# Change in volume per atom and maximum gap near the Fermi level for a set of point defects in crystals that contain oxygen

Shown below are 10 point defects in crystals that contain oxygen with their change in volume per atom and maximum gap near the Fermi level. All values were calculated with PBEsol+D3 using SIESTA.

| crystal | crystal structure | defect | change in volume (%) | max. gap near the Fermi level (eV) |
|---|---|---|---|---|
| Bi2SeO2 | I4/mmm | 25% Ga | -3.4 | 0.324 |
| ZnO | wurtzite | 5.56% N | -0.1 | 0.753 |
| MgZn4O5 | I-4m2 | 25% Al | 0.5 | 0.829 |
| MgZnO2 | Pmn2_1 | 12.5% Al, +2% biaxial strain in the (001) plane | 0.6 | 1.801 |
| AlInCdO4 | Imma | Sb-doped, cell of 28 atoms | 1.2 | 0.932 |
| SiO2 | I-42d | Al-doped, +1% biaxial strain in the (001) plane, cell of 24 atoms | 3.5 | 6.300 |
| Si2GeSnO8 | Cmm2 | 12.5% H | 4.3 | 1.047 |
| Ba2PbO4 | I4/mmm | 5% Cl | 5.2 | 0.939 |
| SrCaAu4O8 | I-4 | 12.5% Cl | 7.1 | 1.019 |
| LiO | P6_3/mmc | K-doped, cell of 32 atoms | 10.4 | 1.863 |

The largest maximum gap near the Fermi level in the table belongs to Al-doped SiO2 (6.300 eV), the smallest to Bi2SeO2 with 25% Ga (0.324 eV). As a rule, the crystals with the larger change in volume per atom are also those whose maximum gap near the Fermi level is larger. One counterexample is Ba2PbO4 with 5% Cl, whose change in volume per atom of 5.2 % is larger than that of MgZnO2 with 12.5% Al (0.6 %), although its maximum gap near the Fermi level, 0.939 eV, is smaller than the 1.801 eV of MgZnO2 with 12.5% Al.